## Volume per atom, elastic constant C11 and shear modulus of crystals that contain sulfur

We have now calculated the volume per atom, elastic constant C11 and shear modulus for 9 crystals that contain sulfur, using BEEF-vdW in VASP, and the results are collected in the table.

```
crystal              volume per atom (Å³)  C11 (GPa)  shear modulus (GPa)
MgSnPbS3 (P3m1)                    23.823      88.49                29.64
TlCuS2 (P-4m2)                     23.680      83.62                19.24
BaSrCu2S2F2 (P4mm)                 18.732     102.27                27.22
CuInS2 (P-4m2)                     22.309     103.53                24.30
HfSiS4 (I4_1/amd)                  21.121     138.89                43.55
TlAgS2 (I-42d)                     27.305      49.63                11.83
Mg2Al2Te2S3 (P-3m1)                25.331      81.43                13.68
PtS (rock salt)                    16.410     234.43                32.88
InAgS2 (I-42d)                     25.906      58.14                14.03
```

Where the volume per atom is larger, the elastic constant C11 is usually lower. The trend does not hold for MgSnPbS3 compared with TlCuS2. With 23.823 Å³ against 23.680 Å³, MgSnPbS3 has the larger volume per atom, but its elastic constant C11 of 88.49 GPa is higher than that of TlCuS2, which is 83.62 GPa. TlAgS2 comes out on top for volume per atom with 27.305 Å³, while PtS sits at the bottom with 16.410 Å³.